Crystals that contain zinc, density of states near the Fermi level, mean nearest-neighbour distance, maximum zone-centre phonon frequency without LO shift and minimum optical phonon frequency

Computed with PBE (CP2K): density of states near the Fermi level, mean nearest-neighbour distance, maximum zone-centre phonon frequency without LO shift and minimum optical phonon frequency for 8 crystals that contain zinc.

| crystal | DOS within 0.2 eV of the Fermi level (states/eV per atom) | mean nearest-neighbour distance (Å) | max. phonon at Γ, no LO shift (cm⁻¹) | min. optical phonon at Γ (cm⁻¹) |
|---|---|---|---|---|
| Ti2ZnN2 (P4mm) | 0.50 | 1.9990 | 622 | 77.3 |
| ZnAl6Pd (Pmmm) | 0.34 | 2.7451 | 324 | -131.7 |
| ZnSnSbP (Pmm2) | 0.10 | 2.5463 | 286 | -70.4 |
| Zn2PbSe2S (P-3m1) | 0.07 | 2.7365 | 211 | -117.8 |
| BaCaZn2Ge2 (P-6m2) | 0.38 | 2.8115 | 198 | 61.1 |
| ZnPt (NiAs type) | 0.27 | 2.6005 | 194 | 42.9 |
| BaSrZn2Ge2 (P-6m2) | 0.37 | 2.8628 | 190 | 62.2 |
| ZnIn (WC type) | 0.40 | 2.9473 | 154 | 71.3 |

Where the density of states near the Fermi level is higher, the minimum optical phonon frequency is mostly higher as well. One exception is ZnAl6Pd. Its density of states near the Fermi level is higher than that of ZnSnSbP (0.34 states/eV per atom vs 0.10 states/eV per atom), but its minimum optical phonon frequency is lower (-131.7 cm⁻¹ vs -70.4 cm⁻¹). The density of states near the Fermi level ranges from 0.07 states/eV per atom for Zn2PbSe2S to 0.50 states/eV per atom for Ti2ZnN2. The negative values here mark imaginary phonon frequencies, and those mean the structure isn't stable in this form.